Calculated density and volume per atom for crystals of space group R-3m

We calculated the density and volume per atom of 21 crystals of space group R-3m with MACE-MPA-0, using MACE. The results are collected in the table. The column for mean atomic mass came from the formula alone, not from the calculations.

| crystal | density (g/cm³) | mean atomic mass (u) | volume per atom (Å³) |
|---|---|---|---|
| Al6Ni | 3.408 | 32 | 15.356 |
| Li3NbV3O8 | 4.085 | 26 | 10.693 |
| Sc4BN5 | 4.145 | 26 | 10.443 |
| Li3In2 | 4.366 | 50 | 19.053 |
| MgSn3S4 | 4.512 | 64 | 23.400 |
| LiNiO2 | 4.655 | 24 | 8.707 |
| Mg2AlIn3O8 | 5.276 | 39 | 12.321 |
| LiInSe2 | 5.308 | 70 | 21.876 |
| Mg3Cd2O5 | 5.607 | 38 | 11.187 |
| Sn2SbBr | 5.682 | 110 | 32.079 |
| Ge2TeSe | 5.909 | 88 | 24.720 |
| HfTi6C7 | 6.190 | 39 | 10.535 |
| Zr2Ti2CN3 | 6.236 | 42 | 11.059 |
| Co3Sn2S2 | 7.299 | 68 | 15.546 |
| InCu | 7.966 | 89 | 18.590 |
| MgTl2N2 | 9.519 | 92 | 16.086 |
| ZnCd2Ag4Pd | 9.594 | 104 | 17.917 |
| InPd | 9.830 | 111 | 18.687 |
| Hf2Al3Au | 10.039 | 106 | 17.503 |
| Ta2Co9W | 12.406 | 90 | 12.003 |
| RhPb | 12.727 | 155 | 20.230 |

As a tendency, a larger volume per atom went with a higher mean atomic mass in this table. An exception to this was found in MgSn3S4 compared with Hf2Al3Au: 23.400 Å³ against 17.503 Å³ for the volume per atom, which is larger for MgSn3S4, but 64 u against 106 u for the mean atomic mass, which is lower for MgSn3S4. Of the crystals in the table, Sn2SbBr had the largest volume per atom (32.079 Å³) and LiNiO2 the smallest volume per atom (8.707 Å³).